The table lists formation energy and volume per atom for 9 crystals of space group P-6m2 that contain selenium, calculated with SevenNet-l3i5 in SevenNet. Only the mean atomic mass is not computed here. It is derived from the formula.

| crystal | formation energy (eV/atom) | volume per atom (Å³) | mean atomic mass (u) |
|---|---|---|---|
| Cu3SeO2 | −0.2451 | 13.833 | 50.3 |
| Fe3Se2S | −0.1391 | 14.448 | 59.6 |
| Fe2TeSe | −0.0573 | 16.886 | 79.6 |
| Ti2Se2O | −1.6645 | 17.660 | 53.9 |
| Cu3SeS2 | −0.1749 | 18.087 | 55.6 |
| La2HSeSF | −2.3101 | 19.840 | 68.1 |
| La2HSe2F | −2.2764 | 20.643 | 76.0 |
| Cu3Te2Se | −0.0539 | 23.959 | 87.5 |
| AlGaIn2Se6 | −0.4638 | 25.606 | 80.0 |

As a rule, though not without exceptions, a crystal with a higher mean atomic mass also has a larger volume per atom. The comparison between Fe3Se2S and Ti2Se2O breaks the pattern. The mean atomic mass is 59.6 u for Fe3Se2S and 53.9 u for Ti2Se2O, but the volume per atom of Fe3Se2S, 14.448 Å³, is smaller than the 17.660 Å³ found for Ti2Se2O. AlGaIn2Se6 has the largest volume per atom (25.606 Å³), Cu3SeO2 the smallest (13.833 Å³). The mean atomic mass of Fe2TeSe is 79.6 u, that of AlGaIn2Se6 is 80.0 u, nearly the same. The volume per atom is 16.886 Å³ for Fe2TeSe but 25.606 Å³ for AlGaIn2Se6.